Densities of states near the Fermi level of crystals that contain platinum

For 9 crystals that contain platinum, the densities of states near the Fermi level were calculated with optB88-vdW using VASP 6.6.1, and the results are collected in the table below. The crystal structures had been relaxed with PBE before these calculations were carried out. The mean atomic mass needs no calculation, since it follows from the formula alone.

\begin{tabular}{lrr}
\hline
crystal & DOS within 0.2 eV of the Fermi level (states/eV per atom) & mean atomic mass (u) \\
\hline
FeNi6Pt (P4/mmm) & 1.29 & 75.4 \\
MgPt4Sn (F-43m) & 0.69 & 153.9 \\
TaPt2Si (Pmc2\_1) & 0.50 & 149.8 \\
PtGe2 (Pnnm) & 0.36 & 113.4 \\
Li2Ga4PtRh (R-3m) & 0.32 & 73.8 \\
NiPdPt2Ge4 (Pm) & 0.31 & 105.7 \\
Pd2Pt4Ge3 (Amm2) & 0.27 & 134.6 \\
PdPt3Si3Ge (Pm) & 0.27 & 106.1 \\
LuPtBi (half-Heusler) & 0.08 & 193.0 \\
\hline
\end{tabular}

Knowing the density of states near the Fermi level of a crystal in this table tells us little about its mean atomic mass. The density of states near the Fermi level ranges from 0.08 states/eV per atom for LuPtBi to 1.29 states/eV per atom for FeNi6Pt.